# A look at volume per atom and density in crystals that contain arsenic

Calculations with PBE, run in VASP, supplied the volume per atom and density of the 20 crystals that contain arsenic collected in the table below. The mean atomic mass listed in the table is not a result of the calculations. It follows directly from the chemical formula.

```
crystal              volume per atom (Å³)  mean atomic mass (u)  density (g/cm³)
Ga3As4Se (P3m1)                     25.61                    73              4.8
In2SbAs (I-42d)                     32.90                   107              5.4
PbAs3 (I4/mmm)                      23.01                   108              7.8
RbAs2 (I4/mcm)                      39.45                    78              3.3
As2Se (rutile)                      24.95                    76              5.1
AsSe4 (Cmmm)                        23.05                    78              5.6
In2SbAs (P3m1)                      33.04                   107              5.4
Lu2AsN (P4/mmm)                     18.67                   110              9.8
AsI (P4/mmm)                        25.86                   101              6.5
ZnGeAs2 (P-4m2)                     23.55                    72              5.1
Ga2As (Pn-3m)                       31.81                    71              3.7
SiAs3 (Pm-3n)                       18.78                    63              5.6
SbAs2 (cubic Laves)                 22.28                    91              6.7
HfGa2As2 (P-6m2)                    21.58                    94              7.2
Ga7As (P4/mmm)                      19.30                    70              6.1
AlBAs2 (P-4m2)                      18.52                    47              4.2
AlGa5As6 (P3m1)                     23.66                    69              4.8
Os2ReAs3 (P4mm)                     22.76                   132              9.6
Al2As5 (P4mm)                       20.63                    61              4.9
PrAu2As3 (P4mm)                     23.15                   127              9.1
```

RbAs2 has the lowest density in the table (3.3 g/cm³), and Lu2AsN the highest (9.8 g/cm³). As a rule, crystals with a higher density here also have a higher mean atomic mass, though the pattern is not without exceptions. The trend does not always hold. SiAs3 has a higher density than RbAs2 (5.6 g/cm³ against 3.3 g/cm³), yet its mean atomic mass is lower: 63 u compared with 78 u. Why is RbAs2 less dense than SiAs3 when its atoms are heavier? Because they are packed less tightly, at 39.45 Å³ per atom against 18.78 Å³, and the extra space outweighs the extra mass. Among the 3 entries that contain aluminium, the mean density is 4.6 g/cm³, while for the others it is 6.3 g/cm³.